## Substitution energy and change in volume per atom across point defects in crystals that contain nitrogen

Here we have 7 point defects in crystals that contain nitrogen. For each one, the substitution energy and change in volume per atom were calculated with r2SCAN in VASP.

```
crystal    crystal structure                      defect  substitution energy (eV)  change in volume (%)
HfTaNb4N6               Amm2   P-doped, cell of 24 atoms                     3.666                  4.31
ScTiN2                P4/mmm  Pb-doped, cell of 32 atoms                     9.177                  2.45
AlN                 wurtzite  Mg-doped, cell of 36 atoms                     3.654                  1.28
YScInN3                 I4mm   C-doped, cell of 30 atoms                     3.372                  0.93
GaIn5N6                 P31m  Sn-doped, cell of 36 atoms                     0.672                  0.45
Ta5NbN6                 Pmm2   O-doped, cell of 24 atoms                    -0.547                  0.17
ZrWN2                  P-6m2  Hf-doped, cell of 32 atoms                    -0.154                 -0.22
```

The substitution energy and the change in volume per atom tend to move together. A higher substitution energy usually comes with a larger change in volume per atom. There can be exceptions. Pb-doped ScTiN2 and P-doped HfTaNb4N6 break the pattern. The substitution energy of Pb-doped ScTiN2 is higher: 9.177 eV against 3.666 eV. But its change in volume per atom is smaller: 2.45 % against 4.31 %.

Compare P-doped HfTaNb4N6 and Mg-doped AlN. Their substitution energy is nearly the same, 3.666 eV and 3.654 eV. Their change in volume per atom is clearly different, 4.31 % and 1.28 %. P-doped HfTaNb4N6 has the largest change in volume per atom here, 4.31 %. Hf-doped ZrWN2 has the smallest, -0.22 %. Each defect is neutral. The energy is for atoms swapped with the pure elements.